## Calculated mean nearest-neighbour distance and density for crystals of space group P-3m1

For 16 crystals of space group P-3m1, the table gives the mean nearest-neighbour distance and density. These values come from calculations with LDA, carried out in GPAW. The mean atomic mass in the table is taken from the formula rather than from the calculations.

\begin{tabular}{lrrr}
\hline
crystal & mean nearest-neighbour distance (Å) & mean atomic mass (u) & density (g/cm³) \\
\hline
Al2Ni & 2.426 & 38 & 4.74 \\
Co2NiSi6 & 2.271 & 38 & 5.14 \\
Al2SeS & 2.365 & 41 & 3.06 \\
VMoC2 & 2.110 & 43 & 7.47 \\
Si2Sn & 2.435 & 58 & 4.13 \\
Co2NiGe6 & 2.383 & 68 & 7.89 \\
Rb2PtC2 & 2.119 & 78 & 5.32 \\
CoPd & 2.468 & 83 & 11.11 \\
Sc3Ag2Ir & 2.798 & 90 & 8.58 \\
Cs2PtC2 & 2.179 & 97 & 6.00 \\
Hf5TaSi2C4 & 2.317 & 98 & 11.91 \\
Co2NiSn6 & 2.602 & 99 & 8.81 \\
Ta3C2 & 2.150 & 113 & 15.22 \\
SnPb2Se3 & 2.981 & 128 & 7.95 \\
CdPb2Te3 & 3.073 & 152 & 8.40 \\
Hf4Nb & 2.950 & 161 & 13.21 \\
\hline
\end{tabular}

Of all the crystals listed, Ta3C2 has the highest density (15.22 g/cm³) and Al2SeS the lowest (3.06 g/cm³). On the whole, crystals with a higher mean atomic mass also have a higher density, though the pattern is not without exceptions.

SnPb2Se3 does not fit this tendency: its mean atomic mass is higher than that of CoPd (128 u against 83 u), yet its density is lower (7.95 g/cm³ against 11.11 g/cm³). In SnPb2Se3 the atoms are heavier than in CoPd, yet SnPb2Se3 is the less dense of the two. The larger volume per atom, 26.801 Å³ against 12.353 Å³, explains this fully, because density is the mean atomic mass over the volume per atom. The series Co2NiSi6 5.14 g/cm³, Co2NiGe6 7.89 g/cm³, Co2NiSn6 8.81 g/cm³ replaces one element by the next one down its group, and the density grows at every step. With mean atomic masses of 97 u and 98 u, Cs2PtC2 and Hf5TaSi2C4 are nearly level, whereas their densities of 6.00 g/cm³ and 11.91 g/cm³ are not.